### Outward shift of the neighbours, density of states near the Fermi level, defect formation energy and maximum shift of a host atom of tantalum vacancies

Calculations with PBEsol in the unnamed plane-wave code supplied the outward shift of the neighbours, density of states near the Fermi level, defect formation energy and maximum shift of a host atom shown for the 19 tantalum vacancies in this table.

```
crystal	crystal structure	defect	mean outward shift of neighbours (Å)	DOS within 0.4 eV of the Fermi level (states/eV per atom)	defect formation energy (eV)	max. shift of a host atom (Å)
TiTaAl2	P4/mmm	Ta vacancy, cell of 31 atoms	-0.016	0.643	1.410	0.0
TiTa4Al18W	Cmmm	Ta vacancy (site 2 of 2), cell of 47 atoms	-0.034	0.239	1.665	0.1
Ba3TiTa2O9	P-3m1	Ta vacancy, cell of 44 atoms	0.222	0.139	2.093	0.3
Ta5As4	I4/m	Ta vacancy (12-fold site), cell of 26 atoms	-0.041	0.436	2.194	0.1
TaTeS	F-43m	Ta vacancy, cell of 23 atoms	-0.012	0.510	2.448	0.5
Ta2Mo2AsP3	Cm	Ta vacancy (site 1 of 2), cell of 23 atoms	-0.119	0.366	2.705	0.2
TiTaCN	R3m	Ta vacancy, cell of 27 atoms	0.047	0.272	3.249	0.1
TaSi2	P6_222	Ta vacancy, cell of 26 atoms	-0.073	0.291	3.610	0.2
TiTaSi4	F222	Ta vacancy, cell of 47 atoms	-0.088	0.307	3.617	0.2
TaMo	Cmmm	Ta vacancy, cell of 31 atoms	-0.070	0.751	3.792	0.1
TaWSi4	Cmmm	Ta vacancy, cell of 35 atoms	-0.080	0.281	3.911	0.1
Ta2BP	R-3m	Ta vacancy, cell of 27 atoms	-0.003	0.385	4.119	0.1
TaNbAsP	Imm2	Ta vacancy, cell of 35 atoms	-0.038	0.405	4.190	0.1
TaNbC2	R-3m	Ta vacancy, cell of 27 atoms	0.046	0.289	4.616	0.1
TaNbP2	Cm	Ta vacancy (site 1 of 3), cell of 35 atoms	-0.042	0.388	4.717	0.1
TaCo2Ir	P4/mmm	Ta vacancy, cell of 31 atoms	-0.055	1.087	4.824	0.1
ZrTa4C5	C2/m	Ta vacancy (site 1 of 2), cell of 29 atoms	0.073	0.257	5.166	0.1
Hf2Ta3C5	Immm	Ta vacancy (site 2 of 2), cell of 29 atoms	0.050	0.217	5.536	0.1
ZrTaC2	C2/m	Ta vacancy, cell of 31 atoms	0.109	0.241	6.605	0.2
```

- At 6.605 eV, the defect formation energy of the Ta vacancy in ZrTaC2 is the highest listed, whereas that of the Ta vacancy in TiTaAl2, at 1.410 eV, is the lowest.
- No consistent pattern links the outward shift of the neighbours to the defect formation energy among these crystals.
- A mean defect formation energy of 5.034 eV is found for the 5 crystals that contain carbon, compared with 3.235 eV for all other entries.

All defects are treated as neutral, with energies given for atoms exchanged with the pure elements.